Band gap and volume per atom of crystals that contain oxygen

Calculations with PBEsol, performed in Quantum ESPRESSO 7.5, provide the band gap and volume per atom of the 8 crystals that contain oxygen tabulated below.

```
crystal                structure  band gap (eV)  volume per atom (Å³)
Si3SnO8                     P2/m          2.995                  8.87
FeO                    NiAs type          0.000                  9.45
SnSiO4                    I4_1/a          2.038                  9.76
TiRuO4                      Cmmm          0.000                 10.45
RhAgO2                  P6_3/mmc          0.421                 12.55
LiSnO3                      P4mm          0.000                 13.30
Ba2Sr2Zr3HfO12              P4mm          3.311                 14.31
BaBiO3          cubic perovskite          0.000                 16.61
```

Knowledge of the band gap of a crystal in this table gives little indication of its volume per atom.